**Band gap and formation energy of crystals of space group I-4m2**

Listed below are 7 crystals of space group I-4m2 together with their band gap and formation energy. The values come from PBE+D3(BJ) calculations performed in the unnamed code. It is known that PBE+D3(BJ) usually gives band gaps smaller than those measured.

| crystal | band gap (eV) | formation energy (eV/atom) |
|---|---|---|
| TiSi4Sn3S16 | 0.506 | -0.60 |
| Ti3Si4SnS16 | 0.557 | -0.79 |
| Ti2AlPd3Cl2 | 0.000 | -0.70 |
| Ti2AlPd3I2 | 0.000 | -0.56 |
| Zr2AlPd3Cl2 | 0.000 | -0.89 |
| SnPbO2 | 0.446 | -1.25 |
| Hf2AlPd3Cl2 | 0.000 | -0.86 |

Within this table, knowing the formation energy of a crystal gives little indication of its band gap. Replacing one element by the next one down its group does not change the formation energy in a single direction: Ti2AlPd3Cl2 -0.70 eV/atom, Zr2AlPd3Cl2 -0.89 eV/atom, Hf2AlPd3Cl2 -0.86 eV/atom.